Densities calculated for crystals of space group P3m1 that contain carbon

The following table gives the densities of 18 crystals of space group P3m1 that contain carbon, as calculated in SevenNet with SevenNet-l3i5. The mean atomic mass is taken from the formula of each crystal and was not calculated.

```
crystal       density (g/cm³)  mean atomic mass (u)
SnC                       6.6                  65.4
VSiSnC                    5.2                  52.4
NbCr2Al2MoC2              6.0                  46.4
SiC5                      3.5                  14.7
NbSi4Ge2C3                4.6                  38.7
TiCrAlC                   4.6                  34.7
NbSi2Ge2C                 5.2                  51.1
SiSn2C                    5.3                  69.4
V4CN3                     4.9                  32.2
Hf3Ti2W3C4               11.9                 102.6
NbSiC2                    4.9                  36.3
VGaC2                     5.1                  36.2
GeSiC2                    4.6                  31.2
Tl2CO                     9.6                 109.2
Zr2HfSiC4                 6.0                  54.6
HfTaC                    13.6                 123.8
Si2Sn3C3                  5.5                  56.0
MoSi2C3                   4.6                  31.4
```

The density ranges from 3.5 g/cm³ for SiC5 to 13.6 g/cm³ for HfTaC. In most cases, a higher density goes together with a higher mean atomic mass.

Comparing V4CN3 with NbSi4Ge2C3 shows an exception. The density of V4CN3 is higher (4.9 g/cm³ against 4.6 g/cm³), while its mean atomic mass is lower (32.2 u against 38.7 u). Density equals mean atomic mass divided by volume per atom. For NbSi4Ge2C3, the mean atomic mass is higher than for V4CN3, but the volume per atom is 14.082 Å³ against 10.980 Å³. The larger volume explains why NbSi4Ge2C3 is still the less dense of the two. NbCr2Al2MoC2 and SiSn2C likewise go against the tendency. With a density of 6.0 g/cm³, NbCr2Al2MoC2 is above SiSn2C at 5.3 g/cm³. Even so, the mean atomic mass of NbCr2Al2MoC2 is lower: 46.4 u against 69.4 u. The volume per atom explains the result. At 21.788 Å³, the atoms of SiSn2C take up more room than those of NbCr2Al2MoC2, at 12.806 Å³. Since density is mean atomic mass divided by volume per atom, this makes SiSn2C the less dense crystal despite its heavier atoms. Taking the 3 crystals that contain hafnium as one group, their mean density is 10.5 g/cm³. The remaining crystals have a mean of 5.3 g/cm³. Calculations of this kind do not show whether all of these crystals can be made, and some of them exist only on paper.